Calculated volume per atom, density and formation energy for crystals of space group Cm

Using GPAW 26.7.0 with PBE+D3(BJ), the volume per atom, density and formation energy were calculated for 9 crystals of space group Cm. The table shows the results.

```
crystal       volume per atom (Å³)  density (g/cm³)  formation energy (eV/atom)
Bi4AsTe3SeBr                31.201             7.73                     -0.2465
TaNbPdSe6                   21.164             7.45                     -0.6842
Hf2TiSnSe4S4                22.713             5.90                     -1.1403
InCuI3Br                    31.660             5.59                     -0.6572
GaIn3TeSe3                  29.393             5.50                     -0.4295
Nb3MoS8                     18.060             4.84                     -1.1468
TiSn2Se2S4                  22.293             4.73                     -0.7128
Al2Ga3As5                   23.032             4.60                     -0.3461
Mg2ZnSi3N6                  10.702             3.65                     -0.7796
```

On the whole, the volume per atom is larger where the formation energy is higher. Compare TaNbPdSe6 with Hf2TiSnSe4S4. The formation energy of TaNbPdSe6 is higher (-0.6842 eV/atom against -1.1403 eV/atom), while its volume per atom is smaller (21.164 Å³ against 22.713 Å³). Compare Al2Ga3As5 and InCuI3Br as well. The formation energy of Al2Ga3As5 (-0.3461 eV/atom) is higher than that of InCuI3Br (-0.6572 eV/atom), while the volume per atom of Al2Ga3As5 is smaller, with 23.032 Å³ against 31.660 Å³. At the top of the range of volume per atom is InCuI3Br with 31.660 Å³. At the bottom is Mg2ZnSi3N6 with 10.702 Å³.